The table lists the maximum shift of a host atom and defect formation energy of 17 oxygen interstitials in crystals that contain oxygen, calculated with SevenNet-l3i5 in SevenNet.

```
crystal    crystal structure                                                                     defect  max. shift of a host atom (Å)  defect formation energy (eV)
MgO                     R-3m  O interstitial, −2.4% biaxial strain in the (111) plane, cell of 33 atoms                           0.68                         8.501
SiO2                P4_2/mnm                                           O interstitial, cell of 25 atoms                           0.72                         8.143
Al2O3                   C2/m                                           O interstitial, cell of 31 atoms                           0.36                         7.470
LiSiBO4                  I-4                                           O interstitial, cell of 36 atoms                           0.43                         2.244
ScGa2InO6                 R3                                           O interstitial, cell of 41 atoms                           0.61                         1.994
Zr2HfTiO8              I-42m                                           O interstitial, cell of 25 atoms                           0.77                         1.970
LuTaO4                  P2/c                                           O interstitial, cell of 25 atoms                           0.57                         1.920
Li2TaNbO6                 R3                                           O interstitial, cell of 41 atoms                           0.71                         1.919
YTaO4                   P2/c                                           O interstitial, cell of 25 atoms                           0.87                         1.889
AlInO3                   R32                                           O interstitial, cell of 41 atoms                           0.73                         1.771
TiO2                I4_1/amd                                           O interstitial, cell of 31 atoms                           0.72                         1.672
MgAlInO4                Imma                                           O interstitial, cell of 29 atoms                           0.82                         1.287
HfTiO4                Pmc2_1                                           O interstitial, cell of 25 atoms                           0.76                         0.918
LaAgO2                  R-3m                                           O interstitial, cell of 29 atoms                           0.27                         0.842
Cu6SnO8                Fm-3m                                           O interstitial, cell of 31 atoms                           0.24                         0.734
ZrSO                  P4/nmm                                           O interstitial, cell of 25 atoms                           0.49                        −0.317
LiTi2O4               spinel                                           O interstitial, cell of 29 atoms                           1.07                        −0.869
```

The maximum shift of a host atom ranges from 0.24 Å for the O interstitial in Cu6SnO8 to 1.07 Å for the O interstitial in LiTi2O4. A clear trend of the defect formation energy with the maximum shift of a host atom is not found for these crystals.

Only neutral defects are considered, with energies given for exchange of atoms with the pure elements.